**Computed maximum zone-centre phonon frequency without LO shift and mean nearest-neighbour distance across crystals of space group Imm2**

The table below lists the maximum zone-centre phonon frequency without LO shift and mean nearest-neighbour distance of 14 crystals of space group Imm2, all calculated with PBE in VASP.

```
crystal   max. phonon at Γ, no LO shift (cm⁻¹)  mean nearest-neighbour distance (Å)
In3Sb2As                                197.09                                2.749
Ga5Sb4As                                234.06                                2.614
In3SbP2                                 301.37                                2.625
In3AsP2                                 308.50                                2.595
Ga3SbAsP                                318.98                                2.493
Ga3As2P                                 339.05                                2.421
Ga3In2P5                                353.63                                2.417
TiMoP2                                  404.68                                2.466
AlGa2P3                                 423.30                                2.382
Si4GeSn                                 445.70                                2.443
LuYGaN3                                 556.38                                2.268
Ga2BAs3                                 586.42                                2.233
AlB2N3                                  927.57                                1.622
NaNO2                                  1315.84                                1.584
```

There is a rough trend that the maximum zone-centre phonon frequency without LO shift is lower where the mean nearest-neighbour distance is larger. TiMoP2 and Ga3As2P do not follow this. The mean nearest-neighbour distance of TiMoP2 is larger (2.466 Å versus 2.421 Å), but its maximum zone-centre phonon frequency without LO shift of 404.68 cm⁻¹ is higher than the 339.05 cm⁻¹ of Ga3As2P. In terms of mean nearest-neighbour distance, NaNO2 sits at the low end with 1.584 Å and In3Sb2As at the high end with 2.749 Å.